## Density and mean nearest-neighbour distance computed for crystals of space group R3m that contain arsenic

Calculations with PBE in VASP 6.6.1 give the density and mean nearest-neighbour distance of the 10 crystals of space group R3m that contain arsenic shown in the table.

```
crystal,density (g/cm³),mean nearest-neighbour distance (Å)
AlB3As2P2,3.81,2.056
Ga4BAs5,5.00,2.377
Ga4BSb3As2,5.32,2.448
Al5SbAs3P,3.51,2.473
Ga3In2As4P,5.02,2.512
Al4Sb2AsP,3.64,2.516
AlGa3In3As7,5.00,2.526
Al3Ga4Sb3As4,4.60,2.533
In5AsP4,4.74,2.588
In7As3P4,4.92,2.602
```

The mean nearest-neighbour distance and the density show no clear relation in this table. The density ranges from 3.51 g/cm³ for Al5SbAs3P to 5.32 g/cm³ for Ga4BSb3As2. With mean nearest-neighbour distance values of 2.516 Å and 2.526 Å, Al4Sb2AsP and AlGa3In3As7 are almost equal in this respect. Their densities, 3.64 g/cm³ and 5.00 g/cm³, differ clearly.

These results say nothing about whether each crystal can be made, and some of the crystals are known only from calculations.